### Computed basal-plane thermal expansion coefficient at 300 K and Young's modulus across crystals of space group P-3m1

Here are basal-plane thermal expansion coefficient at 300 K and Young's modulus for 12 crystals of space group P-3m1. Every value was calculated with PET-OMAD-S, using UPET.

\begin{tabular}{lrr}
\hline
crystal & basal-plane thermal expansion coefficient at 300 K (×10⁻⁶/K) & Young's modulus (GPa) \\
\hline
Cs2PdC2 & 41.1 & 31.00 \\
HfTaC2 & 5.4 & 373.19 \\
SrZn2As2 & 14.5 & 86.79 \\
Y2O3 & 8.3 & 131.01 \\
TiAl & -16.3 & 141.56 \\
SnPb2S3 & 31.1 & 65.58 \\
Cd2SnS3 & 12.3 & 75.59 \\
SrZn2N2 & 9.6 & 201.02 \\
ZrTaN2 & 13.5 & 408.63 \\
Rb2PdC2 & 35.9 & 37.50 \\
SrCd2As2 & 12.3 & 72.19 \\
Al3Ni2 & 11.9 & 215.05 \\
\hline
\end{tabular}

Of all entries, ZrTaN2 shows the highest Young's modulus, 408.63 GPa, and Cs2PdC2 the lowest, 31.00 GPa. There is a tendency for basal-plane thermal expansion coefficient at 300 K and Young's modulus to move in opposite directions: where the basal-plane thermal expansion coefficient at 300 K is larger, the Young's modulus is usually lower. Compare ZrTaN2 with Y2O3: ZrTaN2 has the larger basal-plane thermal expansion coefficient at 300 K, 13.5 ×10⁻⁶/K against 8.3 ×10⁻⁶/K, while its Young's modulus of 408.63 GPa is higher than the 131.01 GPa of Y2O3.